**Calculated density and volume per atom of crystals of space group R-3m that contain sulfur**

We calculated the density and volume per atom of 13 crystals of space group R-3m that contain sulfur with SevenNet-l3i5+D3(BJ), using SevenNet, and list them in the following table. The mean atomic mass is taken from the formulas. It is not an output of the calculations.

| crystal | mean atomic mass (u) | density (g/cm³) | volume per atom (Å³) |
|---|---|---|---|
| KYS2 | 48 | 3.160 | 25.24 |
| GaS | 51 | 3.933 | 21.49 |
| Zr3HfS8 | 59 | 4.395 | 22.31 |
| Cs2CdS2O6 | 49 | 4.503 | 18.05 |
| KBiS2 | 78 | 4.865 | 26.64 |
| In2S3 | 65 | 4.892 | 22.12 |
| Sb2S3 | 68 | 4.897 | 23.04 |
| ZrHf3S8 | 74 | 5.516 | 22.16 |
| HfS2 | 81 | 6.085 | 22.07 |
| Bi2S3 | 103 | 6.796 | 25.13 |
| Bi2TeS2 | 122 | 7.179 | 28.21 |
| Bi2Se2S | 122 | 7.412 | 27.24 |
| Bi2Te2S | 141 | 7.715 | 30.36 |

In most cases, the larger the volume per atom, the higher the mean atomic mass. The trend does not hold for KYS2 and HfS2, among others: KYS2 has the larger volume per atom of the two (25.24 Å³ against 22.07 Å³) but a lower mean atomic mass (48 u against 81 u).

Cs2CdS2O6 sits at the bottom of the volume per atom range with 18.05 Å³, and Bi2Te2S at the top with 30.36 Å³. KYS2 and Bi2S3 nearly match in volume per atom (25.24 Å³, 25.13 Å³) but not in mean atomic mass (48 u, 103 u).